**Formation energy and mean nearest-neighbour distance of crystals of space group R-3m that contain iodine**

Listed are 9 crystals of space group R-3m that contain iodine with their formation energy and mean nearest-neighbour distance, as calculated with PBE+D3(BJ) in the unnamed plane-wave code. The mean atomic mass column follows directly from each formula and was not calculated.

| crystal | formation energy (eV/atom) | mean nearest-neighbour distance (Å) | mean atomic mass (u) |
|---|---|---|---|
| PbI2 | −0.94 | 3.24 | 154 |
| InAuI4 | −0.46 | 3.01 | 137 |
| ZnPbI4 | −0.82 | 3.05 | 130 |
| MnPbI4 | −0.83 | 3.07 | 128 |
| AlAuI4 | −0.43 | 2.90 | 122 |
| InAgI4 | −0.55 | 3.01 | 122 |
| InCuI4 | −0.50 | 2.93 | 114 |
| LiInI4 | −0.86 | 2.98 | 105 |
| Y2GeI2 | −1.46 | 2.98 | 101 |

The mean nearest-neighbour distance is largest for PbI2, at 3.24 Å, and smallest for AlAuI4, at 2.90 Å. The mean nearest-neighbour distance and the mean atomic mass largely follow each other: a larger mean nearest-neighbour distance usually comes with a higher mean atomic mass. One exception is LiInI4 compared with AlAuI4: its mean nearest-neighbour distance is larger (2.98 Å against 2.90 Å), but its mean atomic mass is lower (105 u against 122 u). The mean nearest-neighbour distance is larger for MnPbI4 (3.07 Å) than for InAuI4 (3.01 Å), but the mean atomic mass is lower for MnPbI4 (128 u) than for InAuI4 (137 u), so this pair is another exception.